### Table of outward shift of the neighbours and maximum shift of a host atom: point defects in crystals that contain indium

The table collects calculated outward shift of the neighbours and maximum shift of a host atom for 16 point defects in crystals that contain indium. The method was PBE+D3(BJ), and the program VASP.

| crystal | crystal structure | defect | mean outward shift of neighbours (Å) | max. shift of a host atom (Å) |
|---|---|---|---|---|
| InTe | P6_3/mmc | Te-on-In antisite, cell of 32 atoms | 0.32 | 1.74 |
| InS | P-6m2 | In vacancy (site 2 of 2), +3% biaxial strain in the (0001) plane, cell of 31 atoms | 0.13 | 1.19 |
| Ga7InSe8 | Cm | Ga vacancy (site 2 of 7), cell of 31 atoms | −0.56 | 1.12 |
| Ga2In2TeSeS2 | P31m | S-on-In antisite (next to 1 In, 1 Se and 2 Te), cell of 24 atoms | −0.08 | 1.07 |
| GaInTeSe | R3m | Te-on-In antisite, +1% biaxial strain in the (0001) plane, cell of 28 atoms | 0.12 | 0.46 |
| In4TeSe2S | P3m1 | Te vacancy, cell of 31 atoms | −0.35 | 0.37 |
| InSe | P6_3/mmc | Se vacancy, cell of 31 atoms | −0.27 | 0.27 |
| GaIn3Se2S2 | P3m1 | Se vacancy (site 2 of 2), cell of 31 atoms | −0.26 | 0.27 |
| InSb3S6 | R3m | S vacancy (site 2 of 6), cell of 29 atoms | −0.18 | 0.19 |
| Ga3InSe3S | P3m1 | Se vacancy (site 3 of 3), cell of 31 atoms | −0.18 | 0.19 |
| In4Se3S | P3m1 | In-on-S antisite, cell of 32 atoms | 0.00 | 0.15 |
| In4TeSeS2 | P3m1 | S-on-Te antisite (site 1 of 2), cell of 48 atoms | −0.11 | 0.11 |
| Ga3InTe2S2 | P3m1 | Ga-on-Te antisite (site 2 of 2), cell of 32 atoms | 0.09 | 0.11 |
| InSbTe3 | R3m | Te-on-In antisite, cell of 35 atoms | 0.05 | 0.08 |
| In2SeS | R3m | S-on-Se antisite, cell of 28 atoms | −0.03 | 0.04 |
| Ga3InSe2S2 | P3m1 | S-on-Se antisite (site 2 of 2), cell of 32 atoms | −0.04 | 0.04 |

Ordering the crystals by maximum shift of a host atom does not bring any evident order to their outward shift of the neighbours. No crystal in the table exceeds the Te-on-In antisite in InTe in outward shift of the neighbours, which reaches 0.32 Å there, and none falls below the Ga vacancy in Ga7InSe8, at −0.56 Å. Averaged over the 11 crystals that contain selenium, the outward shift of the neighbours is −0.16 Å. Over the remaining crystals it is 0.08 Å.